The table below lists the minimum direct gaps of 16 crystals that contain oxygen, calculated with G0W0@PBEsol in VASP 6.6.1. Before these calculations, the structures had been relaxed with a different method, PBE. The formula alone determines the mean atomic mass, so that column is not a result of the calculations.

| crystal | structure | minimum direct gap (eV) | mean atomic mass (u) |
|---|---|---|---|
| HfO2 | fluorite | 5.185 | 70.16 |
| HfO2 | P2_1/c | 5.731 | 70.16 |
| KLaHf2O6 | Amm2 | 5.913 | 63.10 |
| AlBiO3 | R3m | 3.937 | 56.79 |
| Ba2YNbO6 | Fm-3m | 4.466 | 55.25 |
| Ba2ZrTiO6 | P4mm | 4.060 | 50.97 |
| BaTiO3 | Amm2 | 4.572 | 46.64 |
| GaInO3 | R32 | 2.824 | 46.51 |
| HfSiO4 | Cmmm | 3.682 | 45.10 |
| Li2TaNbO6 | R3 | 5.154 | 38.37 |
| SnSiO4 | Cmmm | 3.720 | 35.13 |
| KBrO3 | R3m | 6.602 | 33.40 |
| TiO2 | I4_1/amd | 3.961 | 26.62 |
| MgSiO3 | R3c | 7.810 | 20.08 |
| SiO2 | P4_12_12 | 8.696 | 20.03 |
| Li2O | Pn-3m | 4.901 | 9.96 |

The largest minimum direct gap in the table belongs to SiO2 (8.696 eV), the smallest to GaInO3 (2.824 eV). Compare the minimum direct gap and mean atomic mass columns: no clear pattern links them. AlBiO3 and TiO2 have nearly the same minimum direct gap (3.937 eV and 3.961 eV), but their mean atomic mass differs clearly: 56.79 u against 26.62 u.

These calculations say nothing about whether each crystal can actually be made. Some exist only on paper.